This table holds calculated volume per atom and band gap for 8 crystals that contain oxygen. The method is HSE06, the unnamed program. The formula alone fixes the mean atomic mass, so it is not a result of the calculations.

```
crystal          mean atomic mass (u)  volume per atom (Å³)  band gap (eV)
MgNiO3 (R-3)                     26.2                 9.210            3.2
NiCuO2 (P-4m2)                   38.6                10.247            0.0
TiSnO4 (I4_1md)                  38.4                11.172            3.5
ZnSnO3 (R-3)                     46.4                11.421            3.4
ZrTiO2 (P321)                    42.8                11.482            0.0
YIn3O6 (R3)                      52.9                13.130            3.6
SrZrO3 (Imma)                    45.4                13.827            5.2
SrCd2O3 (Cmmm)                   60.1                16.334            0.9
```

The volume per atom ranges from 9.210 Å³ for MgNiO3 to 16.334 Å³ for SrCd2O3. The mean atomic mass mostly rises with the volume per atom: a larger volume per atom tends to mean a higher mean atomic mass. Against this tendency, TiSnO4 has a larger volume per atom than NiCuO2 (11.172 Å³ against 10.247 Å³) and yet a lower mean atomic mass (38.4 u against 38.6 u).